# Calculated density, shear modulus and elastic constant C44 of crystals that contain strontium

The table lists the density, shear modulus and elastic constant C44 of 9 crystals that contain strontium, as calculated with PBE in SIESTA.

```
crystal                    density (g/cm³)  shear modulus (GPa)  C44 (GPa)
Sr2MgWO6 (Fm-3m)                      6.23                   88      88.11
SrFeO3 (cubic perovskite)             5.56                   93     104.65
SrCuO2 (P4/mmm)                       5.54                   66      51.13
SrZnO2 (P4/mmm)                       5.34                   63      60.08
SrZrO3 (cubic perovskite)             5.18                   90      74.72
SrCd (CsCl type)                      5.05                   17      21.90
Ba4Sr (I4/m)                          3.81                   14      16.69
SrLi2Ga2 (I4/mmm)                     3.57                   17      11.86
SrCa (CsCl type)                      2.31                    8      16.25
```

- The elastic constant C44 is mostly higher where the shear modulus is higher.
- Against this trend, the elastic constant C44 of SrLi2Ga2 (11.86 GPa) is lower than that of Ba4Sr (16.69 GPa), even though the shear modulus of SrLi2Ga2 (17 GPa) is higher than that of Ba4Sr (14 GPa).
- The mean shear modulus amounts to 80 GPa among the 5 crystals that contain oxygen and to 14 GPa among the rest.
- The shear modulus ranges from 8 GPa for SrCa to 93 GPa for SrFeO3.

PBE usually gives volumes slightly above the measured values. The densities are accordingly slightly too low.